The table holds the Drude plasma energy, elastic constant C44, product of resistivity and mean free path and mean nearest-neighbour distance of 8 crystals of the Cu3Au type. All values are my own calculations with PBE, run in VASP.

```
crystal  Drude plasma energy (eV)  C44 (GPa)  resistivity × mean free path (×10⁻¹⁶ Ω m²)  mean nearest-neighbour distance (Å)
TiPd3                        2.57      110.7                                        31.5                               2.7740
Au3Pd                        6.95       31.0                                         9.9                               2.8998
TaRh3                        5.45      188.7                                         9.9                               2.7520
YSn3                         7.27       26.6                                         9.4                               3.3405
InAg3                        8.24       34.9                                         9.3                               2.9949
TaIr3                        5.20      253.1                                        13.7                               2.7748
TaCo3                        4.26      174.4                                         9.8                               2.5696
CoPd3                        6.00       93.7                                         6.5                               2.7317
```

Of all entries, TaIr3 comes out with the highest elastic constant C44 (253.1 GPa), while YSn3 has the lowest (26.6 GPa). I see the Drude plasma energy and the elastic constant C44 moving in opposite directions in most cases: a crystal with a higher Drude plasma energy usually has a lower elastic constant C44. Compare TaRh3 with TiPd3: the first has the higher Drude plasma energy (5.45 eV against 2.57 eV) and still the higher elastic constant C44 (188.7 GPa against 110.7 GPa). The 3 crystals that contain tantalum have a mean elastic constant C44 of 205.4 GPa, the others one of 59.4 GPa. The elastic constant C44 grows steadily along TaCo3 174.4 GPa, TaRh3 188.7 GPa, TaIr3 253.1 GPa.